Crystals with the wurtzite structure: calculated minimum direct gap and lattice parameter a

The following table summarises the minimum direct gap and lattice parameter a of 8 crystals with the wurtzite structure, each calculated with PBE as implemented in the unnamed plane-wave code.

```json
[
  {"crystal": "SiC", "minimum direct gap (eV)": 4.0, "a (Å)": 3.092},
  {"crystal": "CdSe", "minimum direct gap (eV)": 0.5, "a (Å)": 4.383},
  {"crystal": "BN", "minimum direct gap (eV)": 8.2, "a (Å)": 2.555},
  {"crystal": "GaN", "minimum direct gap (eV)": 1.7, "a (Å)": 3.219},
  {"crystal": "ZnS", "minimum direct gap (eV)": 2.1, "a (Å)": 3.845},
  {"crystal": "BeO", "minimum direct gap (eV)": 7.5, "a (Å)": 2.712},
  {"crystal": "AlN", "minimum direct gap (eV)": 4.0, "a (Å)": 3.130},
  {"crystal": "AlAs", "minimum direct gap (eV)": 1.7, "a (Å)": 4.041}
]
```

At the two ends of the range in lattice parameter a are CdSe, with 4.383 Å, and BN, with 2.555 Å. Looking down the table, one sees that the lattice parameter a mostly runs opposite to the minimum direct gap: crystals with a larger minimum direct gap usually have a smaller lattice parameter a. The trend does not hold for ZnS and GaN. Although ZnS has the larger minimum direct gap of the two (2.1 eV against 1.7 eV), its lattice parameter a is larger than that of GaN (3.845 Å against 3.219 Å). Consider BN 2.555 Å, AlN 3.130 Å, GaN 3.219 Å. Here one element is exchanged for the one below it in the same group, and each exchange raises the lattice parameter a. Averaged over the 3 crystals that contain nitrogen, the lattice parameter a is 2.968 Å. For the others, the mean is 3.615 Å.